**Fermi velocity, net spin moment per atom and density of states near the Fermi level for a set of crystals of space group P4/mmm that contain nickel**

Below are Fermi velocity, net spin moment per atom and density of states near the Fermi level of 7 crystals of space group P4/mmm that contain nickel, calculated with LAK using VASP. The structures used here had earlier been relaxed with PBEsol. The column of mean atomic mass is taken from the formulas alone.

| crystal | mean atomic mass (u) | mean Fermi velocity (×10⁵ m/s) | net moment per atom (μB) | DOS within 0.2 eV of the Fermi level (states/eV per atom) |
|---|---|---|---|---|
| ZnNiPt2 | 128.6 | 5.21 | 0.3 | 0.501 |
| MnCo2Ni | 57.9 | 4.57 | 1.9 | 0.572 |
| CoNi | 58.8 | 4.92 | 1.3 | 0.606 |
| FeCo2Ni | 58.1 | 4.59 | 1.8 | 0.625 |
| Co2NiRu | 69.4 | 3.88 | 1.6 | 0.765 |
| Co2NiCu | 60.0 | 3.14 | 1.1 | 0.789 |
| Fe2CoNi | 57.3 | 3.40 | 2.2 | 0.896 |

Net spin moment per atom ranges from 0.3 μB for ZnNiPt2 up to 2.2 μB for Fe2CoNi. Crystals with a larger net spin moment per atom mostly have a lower mean atomic mass. Compare Co2NiRu with CoNi. Co2NiRu has the larger net spin moment per atom, 1.6 μB against 1.3 μB, and still its mean atomic mass of 69.4 u is higher than the 58.8 u of CoNi.